## A table of density of states near the Fermi level and distance to the site's neighbours for point defects in crystals that contain gallium

For 17 point defects in crystals that contain gallium, the density of states near the Fermi level and distance to the site's neighbours given below were calculated with r2SCAN in the unnamed plane-wave code.

| crystal | crystal structure | defect | DOS within 0.4 eV of the Fermi level (states/eV per atom) | mean distance to neighbours (Å) |
|---|---|---|---|---|
| GaInTe2 | P4/mmm | 12.5% Pb | 0.388 | 3.1150 |
| GaIn3Te4 | P-1 | Si-doped, cell of 32 atoms | 0.396 | 2.9777 |
| Ga2Mo2C | P6_3/mmc | Ge-doped, cell of 40 atoms | 0.390 | 2.8759 |
| GaTe | rock salt | Se-doped, cell of 32 atoms | 0.370 | 2.8342 |
| Ga4In2Sb5As | Pm | Sn-doped, cell of 24 atoms | 0.128 | 2.8112 |
| Ti10Ga6C | P-31m | 3.33% Ta | 0.822 | 2.6928 |
| MnGaGe | P4/nmm | Al-doped, cell of 24 atoms | 0.429 | 2.6673 |
| Ga7Sb6As | R3m | 5.56% Se | 0.084 | 2.6242 |
| GaFe3 | Cu3Au type | Mn-doped, cell of 32 atoms | 0.489 | 2.5922 |
| La3GaO | Pm-3m | B-doped, cell of 40 atoms | 0.608 | 2.5556 |
| Lu2Ga8Co | P4/mmm | 12.5% Al | 0.311 | 2.4645 |
| Al5GaAs3N3 | P3m1 | 5% Hg | 0.076 | 2.4450 |
| GaCuS2 | Cm | 11.1% Mg, −1% biaxial strain in the (10-10) plane | 0.126 | 2.4186 |
| GaFeCo2 | Heusler | Si-doped, cell of 32 atoms | 0.379 | 2.4007 |
| Ta2GaC | P6_3/mmc | Ge-doped, cell of 32 atoms | 0.384 | 2.3903 |
| Ga2AsN | R3m | Si-doped, cell of 28 atoms | 0.133 | 2.3138 |
| GaMo2C | P6_3/mmc | W-doped, cell of 32 atoms | 0.551 | 2.1004 |

The distance to the site's neighbours and the density of states near the Fermi level show no clear relation in this table. With a distance to the site's neighbours of 2.6242 Å, Ga7Sb6As with 5.56% Se nearly matches Mn-doped GaFe3 at 2.5922 Å, yet the density of states near the Fermi level differs markedly, 0.084 states/eV per atom against 0.489 states/eV per atom. Among these crystals, the density of states near the Fermi level is highest for Ti10Ga6C with 3.33% Ta (0.822 states/eV per atom) and lowest for Al5GaAs3N3 with 5% Hg (0.076 states/eV per atom).